## Crystals that contain cobalt: density of states near the Fermi level, degree of spin polarisation near the Fermi level and net spin moment per atom

For 8 crystals that contain cobalt, the density of states near the Fermi level, degree of spin polarisation near the Fermi level and net spin moment per atom given here were computed with WC, using FLEUR. Before these calculations, each structure was relaxed with PBE.

```
crystal             DOS within 0.2 eV of the Fermi level (states/eV per atom)  degree of spin polarisation (%)  net moment per atom (μB)
Co6RuW (P-6m2)                                                           1.11                               14                     0.447
TiCoCuRu (P4mm)                                                          1.11                               53                     0.271
FeCoNi2B2 (Fmm2)                                                         0.93                               38                     0.505
FeCoNi (P2/m)                                                            0.83                               60                     1.629
TiAl2Co (I4/mmm)                                                         0.80                               68                     0.327
Mn2CoSi (F-43m)                                                          0.77                               99                     0.750
MnFe3CoPt3 (P-4m2)                                                       0.75                               31                     1.854
FeCoB2 (I-4m2)                                                           0.53                               47                     0.399
```

Across these crystals, knowing the degree of spin polarisation near the Fermi level says little about the density of states near the Fermi level. No crystal here exceeds Mn2CoSi in degree of spin polarisation near the Fermi level, and none falls below Co6RuW, whose value of 14 % compares with 99 % for Mn2CoSi.